# Results for crystals that contain germanium: elastic constant C13 and formation energy

We calculated elastic constant C13 and formation energy for 12 crystals that contain germanium. All values come from PBE calculations carried out in the unnamed code.

| crystal | C13 (GPa) | formation energy (eV/atom) |
|---|---|---|
| GeSnTeSe (R3m) | 20 | -0.26 |
| Si7Ge5 (P3m1) | 25 | 0.04 |
| Si4Ge5Pb (I-4m2) | 39 | 0.12 |
| Si4Ge5Sn (I-4m2) | 42 | 0.06 |
| La4InGe4Sn (P4/m) | 47 | -0.79 |
| Ti4SiGe (P-6m2) | 61 | -0.60 |
| Ge2SnN4 (R3m) | 78 | 0.21 |
| Mg4Ti2SiGeO12 (R3) | 80 | -2.64 |
| MoSiGe (I4mm) | 85 | -0.29 |
| MgTi2GeO6 (R3) | 93 | -2.53 |
| Si5GeC4 (I-4) | 101 | 0.03 |
| GeSnC6 (P-42m) | 122 | 1.20 |

Knowing the formation energy of a crystal in this set says little about its elastic constant C13. In formation energy, the table spans from Mg4Ti2SiGeO12, at -2.64 eV/atom, up to GeSnC6, at 1.20 eV/atom. The mean formation energy is -1.92 eV/atom for the 3 crystals that contain titanium and 0.04 eV/atom for all other entries.